This table collects outward shift of the neighbours, defect formation energy and maximum shift of a host atom for 11 germanium vacancies, each calculated with PBE in GPAW.

```
crystal   crystal structure                                                                               defect  mean outward shift of neighbours (Å)  defect formation energy (eV)  max. shift of a host atom (Å)
SiGeO4                   Cc                                           Ge vacancy (site 1 of 2), cell of 23 atoms                                 −0.27                         11.57                           0.58
CaBe2Ge2             P4/nmm                                           Ge vacancy (4-fold site), cell of 29 atoms                                  0.04                          0.84                           0.11
Si4Ge                   R3m                                           Ge vacancy (site 2 of 2), cell of 29 atoms                                 −0.35                          3.33                           0.52
Si2Ge                  C2/m                                                         Ge vacancy, cell of 35 atoms                                 −0.16                          3.30                           0.18
SiGe                   Pmm2                                 Ge vacancy (next to 1 Ge and 3 Si), cell of 31 atoms                                 −0.31                          3.31                           0.47
Ge                     R-3m                Ge vacancy, +1.6% biaxial strain in the (111) plane, cell of 31 atoms                                 −0.15                          2.68                           0.25
Si3GeC4                P3m1                                                         Ge vacancy, cell of 31 atoms                                  0.15                          5.85                           0.15
GeSnSe4                   –                                                  Ge vacancy, sheet, cell of 35 atoms                                 −0.29                          1.36                           2.30
SiGe2Sn                 R3m                                 Ge vacancy (next to 1 Si and 3 Sn), cell of 27 atoms                                 −0.43                          1.29                           0.51
Ge2Sn                  P3m1                                 Ge vacancy (next to 1 Ge and 3 Sn), cell of 23 atoms                                 −0.26                          1.56                           0.29
SiGe7                 P-42m  Ge vacancy (site 1 of 3), −1.5% biaxial strain in the (001) plane, cell of 31 atoms                                 −0.38                          2.41                           0.52
```

Crystals with a larger maximum shift of a host atom mostly have a smaller outward shift of the neighbours. The trend does not hold for the Ge vacancy in GeSnSe4 and the Ge vacancy in SiGe2Sn. Although the maximum shift of a host atom of the Ge vacancy in GeSnSe4 is larger (2.30 Å versus 0.51 Å), its outward shift of the neighbours is larger (−0.29 Å versus −0.43 Å).

Defect energies here are for neutral defects, with atoms exchanged with the pure elements.